## Gap between filled and empty levels, distance to the site's neighbours and maximum atomic spin moment for manganese-doped crystals: calculated values

Listed below are 9 manganese-doped crystals with their gap between filled and empty levels, distance to the site's neighbours and maximum atomic spin moment. All values were calculated with PBE in the unnamed plane-wave code.

| crystal | crystal structure | defect | gap between filled and empty levels (eV) | mean distance to neighbours (Å) | max. spin moment of an atom (μB) |
|---|---|---|---|---|---|
| RuS2 | Pnnm | Mn-doped, cell of 24 atoms | 0.115 | 2.31 | 1.11 |
| Cr4AlCuS8 | F-43m | Mn-doped, cell of 28 atoms | 0.000 | 2.37 | 2.65 |
| YGa2N3 | P3m1 | Mn-doped, cell of 24 atoms | 0.000 | 2.01 | 3.01 |
| Sc3InN4 | Pmm2 | Mn-doped, +2% biaxial strain in the (001) plane, cell of 32 atoms | 0.601 | 2.13 | 3.15 |
| LiSiNO | Pca2_1 | Mn-doped, cell of 32 atoms | 0.848 | 2.11 | 3.35 |
| NbFeO4 | I-4m2 | Mn-doped, cell of 48 atoms | 0.168 | 2.04 | 3.60 |
| Bi3SbTe6 | – | Mn-doped, sheet, cell of 20 atoms | 0.000 | 2.86 | 3.80 |
| MgZn3O4 | Cm | Mn-doped, cell of 32 atoms | 0.000 | 2.04 | 3.84 |
| ZnSb2O4 | P4_2/mbc | Mn-doped, cell of 28 atoms | 0.543 | 2.17 | 4.05 |

No clear relation between the maximum atomic spin moment and the distance to the site's neighbours can be seen in this table.